### Results for point defects in crystals that contain magnesium: change in volume per atom and distance to the site's neighbours

We ran HISS calculations in the unnamed plane-wave code for 9 point defects in crystals that contain magnesium, and the table gives their change in volume per atom and distance to the site's neighbours.

```
crystal    crystal structure                      defect  change in volume (%)  mean distance to neighbours (Å)
MgHg3Te4               I-42m  Cd-doped, cell of 32 atoms                 0.025                           2.8228
Mg2InPN4              Pmn2_1  Hg-doped, cell of 64 atoms                 0.599                           2.3061
MgCu2O3                 Pmmn   N-doped, cell of 48 atoms                 0.608                           1.9735
Mg3BN3                P4/mmm   C-doped, cell of 56 atoms                 0.923                           2.1758
MgIn7                  Fm-3m  Ca-doped, cell of 32 atoms                 0.939                           3.3628
MgSiO3                  Cmcm   B-doped, cell of 60 atoms                 1.374                           1.9546
MgSe                     R3m   I-doped, cell of 24 atoms                 2.780                           3.0533
Mg2BiAsO6               Cmcm   S-doped, cell of 40 atoms                 3.564                           2.4636
MgWO4                   P2/c   S-doped, cell of 24 atoms                 9.640                           2.1485
```

The distance to the site's neighbours ranges from 1.9546 Å for B-doped MgSiO3 up to 3.3628 Å for Ca-doped MgIn7. Sorting the crystals by distance to the site's neighbours leaves the changes in volume per atom without a clear trend.